For 13 crystals of four elements, we worked out the volume per atom, band gap and formation energy. The method was LDA, and the program was VASP. The table shows the values. The mean atomic mass follows from the formula alone. It is not a result of the calculations.

```
crystal,structure,volume per atom (Å³),band gap (eV),mean atomic mass (u),formation energy (eV/atom)
Hf3TiMo2N6,P-62m,10.2,0.000,72,-1.609
Mn6GaAgN2,Fm-3m,10.2,0.000,54,-0.312
HfTiMn2O6,R3,10.6,0.633,43,-2.739
MnCoNiW,Fmmm,11.3,0.000,89,-0.046
Ca4HfSn3O12,P-1,12.1,3.437,44,-2.968
La2YAlO6,R-3,12.6,4.318,49,-3.757
CoNiOsSi6,Imm2,13.4,0.000,53,-0.443
MnAlAgPt,F-43m,14.3,0.000,96,-0.249
BaSrPb2O6,Imm2,14.8,0.449,74,-2.096
Na2Cu2TeSe,P4mm,19.4,0.240,63,-0.522
MgZn4CdS6,R3m,20.0,1.612,49,-0.939
La2AlGaSe6,C2/m,23.4,0.257,85,-1.219
KSc3VP4,P-43m,25.8,0.000,39,-0.713
```

The band gap and the formation energy tend to move in opposite directions. A crystal with a larger band gap usually has a lower formation energy. Na2Cu2TeSe and Hf3TiMo2N6 go against this trend. The band gap of Na2Cu2TeSe is larger (0.240 eV against 0.000 eV). But its formation energy is higher (-0.522 eV/atom against -1.609 eV/atom). The 4 crystals that contain oxygen have a mean band gap of 2.209 eV. For the rest, the mean is 0.234 eV.